Here are 15 crystals that contain silicon with their mean nearest-neighbour distance, minimum direct gap and density, calculated with WC using SIESTA. As for the mean atomic mass, that is taken from the formula rather than calculated.

| crystal | structure | mean nearest-neighbour distance (Å) | minimum direct gap (eV) | mean atomic mass (u) | density (g/cm³) |
|---|---|---|---|---|---|
| LuSiO | R-3m | 2.2626 | 1.1 | 73.02 | 7.579 |
| Si11Ge | P3m1 | 2.3679 | 1.2 | 31.80 | 2.562 |
| Si3N4 | I-43d | 1.7538 | 4.0 | 20.04 | 3.429 |
| Cu4SiCO6 | C2 | 1.6045 | 1.6 | 32.52 | 3.904 |
| ZrSiO4 | Cmmm | 1.8583 | 1.3 | 30.55 | 4.904 |
| Si3SnO8 | C2/m | 1.8155 | 2.9 | 27.58 | 5.115 |
| Si3Sn | Pmn2_1 | 2.4149 | 0.2 | 50.74 | 3.573 |
| Zr2SiGeO8 | I-4 | 1.8013 | 4.0 | 34.26 | 5.599 |
| HfSiO4 | I-4m2 | 1.8357 | 4.0 | 45.10 | 6.622 |
| ZnAu2SiS4 | I-42m | 2.2763 | 0.5 | 76.96 | 6.255 |
| Ca3SiS | P3m1 | 2.8787 | 0.8 | 36.08 | 2.197 |
| ZrTiSi2O8 | Immm | 1.8451 | 1.2 | 26.94 | 4.580 |
| ZrHf2SiO8 | Pm | 1.9521 | 2.6 | 50.36 | 7.364 |
| Si4Sn | Cm | 2.4023 | 0.4 | 46.21 | 3.365 |
| TiSiO4 | P-3m1 | 1.6939 | 3.3 | 23.32 | 1.894 |

Ca3SiS has the largest mean nearest-neighbour distance in the table, at 2.8787 Å, and Cu4SiCO6 the smallest, at 1.6045 Å. Where the mean nearest-neighbour distance is larger, the minimum direct gap tends to be smaller.

HfSiO4 and Cu4SiCO6 go the other way. The mean nearest-neighbour distance is 1.8357 Å for HfSiO4 and 1.6045 Å for Cu4SiCO6, so larger for HfSiO4, but the minimum direct gap of HfSiO4 is larger, 4.0 eV against 1.6 eV. With 1.8155 Å for Si3SnO8 and 1.8451 Å for ZrTiSi2O8, the mean nearest-neighbour distance is close, but the minimum direct gap comes out at 2.9 eV and 1.2 eV respectively.